### Calculated density, minimum direct gap and volume per atom of crystals of four elements

Calculated values of the density, minimum direct gap and volume per atom are presented for 8 crystals of four elements. The calculations were carried out with Quantum ESPRESSO at the AM05 level.

\begin{tabular}{lrrr}
\hline
crystal & density (g/cm³) & minimum direct gap (eV) & volume per atom (Å³) \\
\hline
GaInBP3 (P3m1) & 4.22 & 0.187 & 18.90 \\
SrCuSeF (P4/nmm) & 5.84 & 1.285 & 17.70 \\
La2LuYO6 (P3m1) & 7.37 & 3.567 & 14.36 \\
ScZnInO4 (R3m) & 5.44 & 1.862 & 12.60 \\
Be2Hg2SeS3 (P3m1) & 6.07 & 0.461 & 20.33 \\
La2MgSiO6 (P4/mmm) & 6.43 & 3.113 & 11.01 \\
LaAl2BiO6 (P4/mmm) & 7.72 & 3.199 & 10.71 \\
CaZrAl2O6 (P4/mmm) & 4.77 & 2.418 & 9.80 \\
\hline
\end{tabular}

A higher density is, for the most part, accompanied by a larger minimum direct gap. Be2Hg2SeS3 and CaZrAl2O6 run counter to this tendency. The density of Be2Hg2SeS3 (6.07 g/cm³) exceeds that of CaZrAl2O6 (4.77 g/cm³), whereas the minimum direct gap of Be2Hg2SeS3 (0.461 eV) is smaller than that of CaZrAl2O6 (2.418 eV). Among the 3 crystals that contain lanthanum, the mean density is 7.17 g/cm³. The remaining crystals have a mean of 5.27 g/cm³.